# Table of crystals that contain gallium with their band gap and mean nearest-neighbour distance

Below you'll find band gap and mean nearest-neighbour distance for 14 crystals that contain gallium. These are calculated values (N12, run in VASP 6.6.1). The values for mean atomic mass follow from the formula alone and weren't calculated.

| crystal | structure | band gap (eV) | mean nearest-neighbour distance (Å) | mean atomic mass (u) |
|---|---|---|---|---|
| Li2GaRh | F-43m | 0.00 | 2.56 | 47 |
| Ga6AsN5 | P31m | 1.24 | 1.98 | 47 |
| Sc3Al3Ga2Ir | P-62m | 0.00 | 2.64 | 61 |
| Sc3Al3Ga2Pt | P-62m | 0.00 | 2.65 | 61 |
| Ga3Fe | P4_2/mnm | 0.31 | 2.34 | 66 |
| Ga2In2AsP3 | Pmm2 | 0.84 | 2.42 | 67 |
| GaAs | Pa-3 | 0.00 | 2.41 | 72 |
| GaAs | NiAs type | 0.00 | 2.64 | 72 |
| GaAs | wurtzite | 0.49 | 2.44 | 72 |
| Ga4SbAs3 | Cm | 0.00 | 2.47 | 78 |
| GaAgSe2 | I-42d | 0.44 | 2.47 | 84 |
| Ga4CdSb4Se | R3m | 0.00 | 2.61 | 96 |
| Ga2In2Sb3As | Pmm2 | 0.00 | 2.65 | 101 |
| Ga2In2Bi3As | Pmm2 | 0.00 | 2.72 | 134 |

Ga2In2Bi3As has the largest mean nearest-neighbour distance in the table (2.72 Å), and Ga6AsN5 has the smallest mean nearest-neighbour distance (1.98 Å). Going up in band gap, the mean nearest-neighbour distance mostly goes down: a larger band gap tends to come with a smaller mean nearest-neighbour distance. It doesn't hold for GaAgSe2 and GaAs (Pa-3). With 0.44 eV against 0.00 eV, GaAgSe2 has the larger band gap of the two, yet its mean nearest-neighbour distance (2.47 Å) is larger than that of GaAs (Pa-3) (2.41 Å). A further case is Ga2In2AsP3 versus Ga3Fe: with 0.84 eV against 0.31 eV, Ga2In2AsP3 has a larger band gap, but with 2.42 Å against 2.34 Å, its mean nearest-neighbour distance is larger.